# Calculated densities of states near the Fermi level of crystals of space group Pm that contain silicon

The table below lists the densities of states near the Fermi level of 10 crystals of space group Pm that contain silicon, calculated with LDA (VWN) in FLEUR. All structures used here had first been relaxed with PBEsol. The mean atomic mass is included for comparison. It follows from the formula and was not calculated.

```
crystal      DOS within 0.2 eV of the Fermi level (states/eV per atom)  mean atomic mass (u)
Ti3PtSi4                                                          0.64                    56
Ti3IrSi4                                                          0.57                    56
TiNi2PtSi4                                                        0.48                    59
NiRu3Si4                                                          0.42                    59
Ni3PtSiGe3                                                        0.32                    77
Ni3PtSi2Ge2                                                       0.30                    72
Ni2PdIrSi4                                                        0.28                    66
NiPt3Si2Ge2                                                       0.27                   106
Ni3RuSi2Ge2                                                       0.26                    60
Pt3IrSi3Ge                                                        0.25                   117
```

- Crystals with a higher density of states near the Fermi level mostly have a lower mean atomic mass.
- Ni3PtSiGe3 goes against this trend. Its density of states near the Fermi level is higher than that of Ni3RuSi2Ge2, 0.32 states/eV per atom against 0.26 states/eV per atom. Yet its mean atomic mass is higher, 77 u against 60 u.
- Among the 3 crystals that contain titanium, the density of states near the Fermi level averages 0.56 states/eV per atom, while the others average 0.30 states/eV per atom.

The calculations say nothing about whether all of these crystals can be made. A number of them are known only in theory.